**The elastic constant C12 and Poisson's ratio of crystals that contain silicon from calculation**

For 9 crystals that contain silicon, the table gives the elastic constant C12 and Poisson's ratio as calculated with r2SCAN in the unnamed plane-wave code.

```
crystal            C12 (GPa)  Poisson's ratio
Si3Ge (P-4m2)           28.6            0.207
YAgSi (P-62m)           50.8            0.239
VSi2 (P6_222)           56.8            0.165
NbSi2 (P6_422)          68.1            0.176
WSi2 (P6_422)           82.5            0.218
FeSi2 (P4/mmm)          85.2            0.209
TiCo2Si2 (I4/mmm)      136.3            0.276
MnCo2Si (Heusler)      177.6            0.268
Ir4SiGe3 (R3)          185.9            0.370
```

The crystals with a higher Poisson's ratio mostly also have a higher elastic constant C12. Si3Ge runs against this tendency: its Poisson's ratio is higher than that of VSi2 (0.207 vs. 0.165), but its elastic constant C12 is lower (28.6 GPa vs. 56.8 GPa).